## Computed Fermi velocity, mean nearest-neighbour distance and density of states near the Fermi level across crystals that contain silver

For 11 crystals that contain silver, I calculated Fermi velocity, mean nearest-neighbour distance and density of states near the Fermi level with PBEsol in VASP 6.6.1, and the table collects them.

```
crystal	structure	mean Fermi velocity (×10⁵ m/s)	mean nearest-neighbour distance (Å)	DOS within 0.2 eV of the Fermi level (states/eV per atom)
Mg2AgAu	Heusler	12.767	2.8255	0.27
LiGa2Ag	Heusler	11.684	2.7334	0.29
AgBi	rock salt	11.646	2.9185	0.48
AgPdSn2	P-3m1	9.902	2.7386	0.35
In2AgAu	P3m1	8.066	2.8414	0.39
Ca2AgSn	Amm2	4.301	3.0787	0.49
CoCuAgSn	Pmmm	3.691	2.6330	0.65
CoAgB2	Amm2	2.942	1.9182	0.41
NiAgO2	R-3m	2.491	1.9694	0.58
ErYCdAg	F-43m	1.701	3.1493	1.78
ErAgSn	half-Heusler	0.748	2.8901	2.81
```

Of all entries, ErAgSn shows the highest density of states near the Fermi level, 2.81 states/eV per atom, and Mg2AgAu the lowest, 0.27 states/eV per atom. In general, a higher density of states near the Fermi level goes with a lower Fermi velocity in this table. Compare AgBi with In2AgAu: AgBi has the higher density of states near the Fermi level, 0.48 states/eV per atom against 0.39 states/eV per atom, while its Fermi velocity of 11.646 ×10⁵ m/s is higher than the 8.066 ×10⁵ m/s of In2AgAu.